**Films that contain cobalt: mean nearest-neighbour distance, work function and density of states near the Fermi level**

Computed with PBE (VASP 6.6.1): mean nearest-neighbour distance, work function and density of states near the Fermi level for 10 films that contain cobalt.

| crystal | crystal structure | film | mean nearest-neighbour distance (Å) | work function (eV) | DOS within 0.2 eV of the Fermi level (states/eV per atom) |
|---|---|---|---|---|---|
| MnCo2B3(100) | – | 8 Å, Mn at the surface | 1.930 | 3.513 | 0.504 |
| Co3Ni2PtIr2(100) | – | 10 Å, Pt at the surface | 2.503 | 5.002 | 1.379 |
| Al3Ga2Co5(110) | – | 10 Å, Ga at the surface | 2.443 | 4.823 | 0.595 |
| FeCo2Pt3(010) | C2/m | 7.6 Å | 2.562 | 4.973 | 1.160 |
| CoNiSi4(100) | Pmmn | 3.8 Å | 2.301 | 4.613 | 0.444 |
| CoAgAs2(11-20) | P-3m1 | 5.7 Å | 2.426 | 4.785 | 0.812 |
| AlGaCoRu(110) | P4mm | 8.4 Å | 2.490 | 4.770 | 1.006 |
| TiAlCoNi(110) | P4mm | 6.3 Å | 2.457 | 4.362 | 0.741 |
| CoIrSi2(010) | Pmc2_1 | 6.2 Å | 2.274 | 4.762 | 0.538 |
| CoPdSi2(010) | P2_1/m | 9.9 Å | 2.277 | 4.652 | 0.403 |

Crystals with a larger work function mostly have a higher density of states near the Fermi level too. One exception is Al3Ga2Co5(110). Its work function is larger than that of AlGaCoRu(110) (4.823 eV vs 4.770 eV), but its density of states near the Fermi level is lower (0.595 states/eV per atom vs 1.006 states/eV per atom). Co3Ni2PtIr2(100) has the largest work function (5.002 eV), MnCo2B3(100) the smallest (3.513 eV).